Crystals that contain carbon compared by minimum direct gaps

Using VASP 6.6.1, the minimum direct gaps of 6 crystals that contain carbon were calculated with SOGGA. The results are set out in the table below. Before these calculations, the structures were relaxed with r2SCAN+D3(BJ). The column for mean atomic mass is included for comparison. It is fixed by the formula rather than obtained from the calculations.

```
crystal             mean atomic mass (u)  minimum direct gap (eV)
C5Br4 (P2_1/c)                     42.19                      1.9
C5Cl4 (P2_1/c)                     22.43                      2.1
FeC5O5 (C2/c)                      17.81                      3.7
C5F4 (P2_1/c)                      15.12                      3.0
H10C14SNO (P2_1/c)                  8.90                      1.3
H4C5 (P2_1/c)                       7.12                      3.1
```

There is no obvious connection here between minimum direct gap and mean atomic mass. Of all the crystals listed, FeC5O5 has the largest minimum direct gap (3.7 eV) and H10C14SNO the smallest (1.3 eV). Along C5F4 3.0 eV, C5Cl4 2.1 eV, C5Br4 1.9 eV, where one element moves down its group while the rest stay the same, the minimum direct gap decreases step by step.